## Results for crystals of three elements: effective electron mass, effective hole mass, minimum direct gap and electronic permittivity

For 6 crystals of three elements, the table shows effective electron mass, effective hole mass, minimum direct gap and electronic permittivity. These are results of LDA calculations run in VASP 6.6.1. Relaxation of the structures was done first, with PBEsol.

```
crystal	structure	electron mass (mₑ)	hole mass (mₑ)	minimum direct gap (eV)	electronic relative permittivity
Cs4ZnCl6	Im-3m	0.48	2.485	3.802	2.48
K4Br3Cl	Im-3m	0.33	0.991	3.919	2.94
Rb4Br3Cl	Im-3m	0.31	1.028	3.979	2.97
ScInN2	P-4m2	0.27	1.108	1.978	6.84
Al2AsP	R3m	0.32	0.274	2.110	8.93
Al3As2P	P3m1	0.32	0.269	2.026	9.16
```

The lowest electronic permittivity is that of Cs4ZnCl6, 2.48. The highest is that of Al3As2P, 9.16. On the whole, the electronic permittivity is lower where the effective hole mass is larger. One exception: ScInN2 has a larger effective hole mass than K4Br3Cl, 1.108 mₑ against 0.991 mₑ, but a higher electronic permittivity, 6.84 against 2.94. Taking the 3 crystals that contain chlorine, the electronic permittivity averages 2.80, against 8.31 for the remainder.